**Calculated mean nearest-neighbour distance, ionisation energy, band gap and electron affinity for films that contain gallium**

Values of mean nearest-neighbour distance, ionisation energy, band gap and electron affinity were calculated for 12 films that contain gallium using LDA in Quantum ESPRESSO 7.5 and are tabulated here.

```
crystal              crystal structure                     film  mean nearest-neighbour distance (Å)  ionisation energy (eV)  band gap (eV)  electron affinity (eV)
ScGaN2(11-20)                     R-3m                    7.7 Å                               2.0481                    4.21          0.762                    3.45
LiGaO2(11-20)                     R-3m                    5.8 Å                               1.8870                    6.28          2.618                    3.66
GaInAsN(11-20)                     R3m                    3.7 Å                               2.0227                    5.62          1.731                    3.89
GaIn2As3(100)                    I-4m2                    4.2 Å                               2.4822                    5.21          1.092                    4.12
GaAs(10-10)                          –  10 Å, As at the surface                               2.4004                    5.09          0.947                    4.14
Ga3As2P(10-10)                       –   10 Å, P at the surface                               2.3538                    5.37          1.111                    4.25
Al2Ga5In3N10(11-20)                  –   8 Å, Al at the surface                               1.8978                    5.76          1.096                    4.67
GaAlP2(100)                      P-4m2                   13.4 Å                               2.3258                    5.64          0.827                    4.81
Ga2O3(100)                           –  12 Å, Ga at the surface                               1.8509                    7.32          2.381                    4.93
GaInN2(11-20)                     P3m1                    5.0 Å                               1.9194                    5.56          0.600                    4.96
GaIn2P3(100)                      Imm2                    6.0 Å                               2.3904                    5.41          0.412                    5.00
AlGaO3(001)                       C2/m                   11.0 Å                               1.8280                    7.10          1.623                    5.48
```

Crystals with a higher ionisation energy tend to have a smaller mean nearest-neighbour distance, though not without exception. One exception is GaIn2P3(100) compared with ScGaN2(11-20). Its ionisation energy of 5.41 eV exceeds the 4.21 eV of ScGaN2(11-20), while its mean nearest-neighbour distance of 2.3904 Å is larger than the 2.0481 Å of ScGaN2(11-20). Of the crystals in the table, GaIn2As3(100) has the largest mean nearest-neighbour distance, at 2.4822 Å, and AlGaO3(001) has the smallest mean nearest-neighbour distance, at 1.8280 Å.